## Computed electron affinity and minimum direct gap of films with (001) faces

The table lists electron affinity and minimum direct gap for 9 films with (001) faces, all calculated with optB88-vdW in SIESTA. For the structures, a prior PBE relaxation was used.

| crystal | crystal structure | film | electron affinity (eV) | minimum direct gap (eV) |
|---|---|---|---|---|
| ZnSnO3(001) | C2/m | 12.0 Å | 6.3 | 1.56 |
| HfTiO4(001) | C2/m | 13.0 Å | 5.4 | 3.00 |
| ZrGeO4(001) | I4_1/a | 5.3 Å | 4.1 | 3.41 |
| ScN(001) | rock salt | 4.5 Å | 2.8 | 0.55 |
| KNa2I3(001) | – | 11 Å, Na at the surface | 2.5 | 3.48 |
| BaWO4(001) | I4_1/a | 9.7 Å | 2.4 | 4.43 |
| KI(001) | – | 11 Å, K at the surface | 1.4 | 4.11 |
| Rb2KI3(001) | – | 11 Å, Rb at the surface | 1.2 | 4.14 |
| Cs2KI3(001) | – | 11 Å, Cs at the surface | 0.5 | 4.26 |

Of all entries, ZnSnO3(001) comes out with the largest electron affinity (6.3 eV) and Cs2KI3(001) with the smallest electron affinity (0.5 eV). There is a general tendency for a larger electron affinity to come with a smaller minimum direct gap. An exception is HfTiO4(001) against ScN(001). Its electron affinity is larger (5.4 eV against 2.8 eV), yet its minimum direct gap is larger (3.00 eV against 0.55 eV). The 4 crystals that contain oxygen have a mean electron affinity of 4.5 eV, against 1.7 eV for the rest.